Calculated mean nearest-neighbour distance and density of crystals that contain silver

This table gives the mean nearest-neighbour distance and density of 11 crystals that contain silver, as obtained from HSE03 calculations carried out in the unnamed plane-wave code. The mean atomic mass in the table is not a result of the calculations. It follows directly from the chemical formula.

| crystal | structure | mean atomic mass (u) | mean nearest-neighbour distance (Å) | density (g/cm³) |
|---|---|---|---|---|
| Cu2AgC3S3N3 | Cm | 34.10 | 1.5000 | 2.9 |
| AgCSN | R3m | 41.49 | 1.5499 | 2.9 |
| CuAg2C3S3N3 | Cm | 37.79 | 1.5249 | 2.9 |
| Al4Ni3Ag | Im-3m | 48.98 | 2.5582 | 6.3 |
| Al2NiAg | Heusler | 55.13 | 2.6273 | 6.6 |
| AlAg | CsCl type | 67.43 | 2.7991 | 6.6 |
| Al8NiAg7 | Pm-3m | 64.35 | 2.6860 | 6.7 |
| In7Ag | P-6m2 | 113.95 | 3.2717 | 7.4 |
| CuAgSn | R-3m | 96.71 | 2.6259 | 8.2 |
| InAg | Pmma | 111.34 | 2.9869 | 8.9 |
| In3Ag5 | Amm2 | 110.48 | 2.9489 | 9.3 |

The mean density is 2.9 g/cm³ for the 3 crystals that contain sulfur and 7.5 g/cm³ for all other entries. In most cases, a higher mean atomic mass goes together with a higher density. A comparison of In7Ag with In3Ag5 runs against this tendency: In7Ag has a higher mean atomic mass (113.95 u against 110.48 u), and yet its density, 7.4 g/cm³, is lower than the 9.3 g/cm³ of In3Ag5. The volume per atom is 25.694 Å³ for In7Ag and 19.649 Å³ for In3Ag5. Since density is mean atomic mass over volume per atom, this larger volume makes In7Ag the less dense crystal even though its atoms are heavier on average. It should be kept in mind that such calculations cannot tell whether every one of these crystals can actually be made. Some are known only on paper.